Minimum direct gaps for a set of crystals of space group C2/m

For this exercise I calculated the minimum direct gaps of 10 crystals of space group C2/m with r2SCAN, running GPAW 26.7.0, and collected the results in the table below. For the structures themselves I relied on a prior relaxation with PBE. I did not calculate the mean atomic mass. It comes directly from the chemical formula.

```
crystal,minimum direct gap (eV),mean atomic mass (u)
TlBiTeSe,0.593,155
TlBiSeS,0.631,131
TlBiSeO,0.698,127
InCu7O4,0.779,52
InAu7O4,0.919,130
Sr2SnPbO6,1.240,60
GeSn3O8,1.275,46
Ga2O3,2.654,37
CdSiO3,2.713,38
HfCdO3,3.242,68
```

In most cases, the crystals whose mean atomic mass is higher are those whose minimum direct gap is smaller. There are exceptions, such as HfCdO3 and GeSn3O8: HfCdO3 has the higher mean atomic mass (68 u against 46 u), yet its minimum direct gap is larger (3.242 eV against 1.275 eV). A mean minimum direct gap of 0.641 eV holds for the 3 crystals that contain selenium, and one of 1.832 eV for all others. Of all entries, HfCdO3 has the largest minimum direct gap, at 3.242 eV, and TlBiTeSe the smallest, at 0.593 eV.